Distance to the site's neighbours and gap between filled and empty levels of point defects in crystals that contain hafnium

For 9 point defects in crystals that contain hafnium we have calculated the distance to the site's neighbours and gap between filled and empty levels with PBEsol, using Quantum ESPRESSO, and the results are collected in the following table.

```
crystal	crystal structure	defect	mean distance to neighbours (Å)	gap between filled and empty levels (eV)
ZrHfTi2O8	Cmm2	3.12% P	2.46	0.547
Hf3TiO8	P-43m	La-doped, cell of 48 atoms	2.21	0.000
HfTiO4	C2	5% F	2.20	0.000
HfZnAl4N6	Cm	5.56% O	2.14	0.000
HfSn3O8	C222	12.5% N	2.12	0.885
Li2HfMoO6	R3	W-doped, cell of 40 atoms	1.93	2.558
ZrHfO4	P-4m2	Ti-doped, cell of 24 atoms	1.88	3.541
Zr3HfO8	I-42m	Ti-doped, cell of 24 atoms	1.88	3.360
ZrHf3O8	I-42m	Si-doped, cell of 24 atoms	1.69	4.031
```

Averaging over the 3 crystals that contain titanium, we obtain a gap between filled and empty levels of 0.182 eV, whereas the rest of the table gives 2.396 eV. In most cases, a crystal with a larger gap between filled and empty levels has a smaller distance to the site's neighbours, though this should be read as a tendency rather than a strict rule. Looking closely, ZrHfTi2O8 with 3.12% P and HfTiO4 with 5% F do not fit the pattern. The gap between filled and empty levels is 0.547 eV for ZrHfTi2O8 with 3.12% P and 0.000 eV for HfTiO4 with 5% F, while the distance to the site's neighbours is 2.46 Å for ZrHfTi2O8 with 3.12% P and 2.20 Å for HfTiO4 with 5% F, so the distance to the site's neighbours of ZrHfTi2O8 with 3.12% P is larger.